The following table gives electronic permittivity, volume per atom, band gap and static permittivity for 17 crystals that contain oxygen. Each value is a calculated one. The method is r2SCAN+D3(BJ)-ATM, and the program is the unnamed code.

| crystal | structure | electronic relative permittivity | volume per atom (Å³) | band gap (eV) | static relative permittivity |
|---|---|---|---|---|---|
| ZrTi3N4O2 | Amm2 | 7.13 | 14.9 | 1.06 | 24.9 |
| ZrTiN2O | I4mm | 6.46 | 15.8 | 1.37 | 23.0 |
| HgO | P3_221 | 5.50 | 16.4 | 1.67 | 10.2 |
| CdH2O2 | P-3m1 | 3.23 | 9.8 | 2.31 | 7.5 |
| CdGeO3 | R-3 | 4.18 | 11.3 | 2.36 | 12.3 |
| Mg2Zn2SiSnO8 | Imm2 | 3.62 | 10.4 | 2.66 | 11.7 |
| Nb2O5 | C2/m | 4.74 | 14.0 | 2.72 | 21.9 |
| ZnGa2O4 | spinel | 3.83 | 10.3 | 3.27 | 10.4 |
| MgGeO3 | Cmcm | 3.64 | 9.0 | 3.75 | 19.3 |
| AlGaI6O18 | P3 | 3.87 | 14.2 | 3.97 | 8.1 |
| LiTaO3 | R3c | 4.64 | 10.4 | 4.39 | 36.7 |
| HfZnO3 | R-3 | 4.33 | 11.5 | 4.64 | 19.2 |
| Y3AlO6 | R3 | 3.87 | 12.5 | 5.26 | 15.6 |
| YAlO3 | R-3c | 3.95 | 10.0 | 5.68 | 37.9 |
| Si3GeO8 | P1 | 2.06 | 17.2 | 5.78 | 3.5 |
| YAl3O6 | R3 | 3.48 | 9.5 | 5.92 | 13.3 |
| Al2O3 | R-3c | 3.05 | 8.4 | 7.21 | 9.8 |

The static permittivity tends to follow the electronic permittivity. When the electronic permittivity is higher, the static permittivity is mostly higher. An exception is HgO. Its electronic permittivity of 5.50 is higher than the 3.64 of MgGeO3. Its static permittivity of 10.2 is lower than the 19.3 of MgGeO3. This is not the only exception. For AlGaI6O18 and YAl3O6, the electronic permittivity is 3.87 and 3.48, so AlGaI6O18 has the higher electronic permittivity. The static permittivity is 8.1 for AlGaI6O18 and 13.3 for YAl3O6, so the static permittivity of AlGaI6O18 is lower. The static permittivity ranges from 3.5 for Si3GeO8 to 37.9 for YAlO3.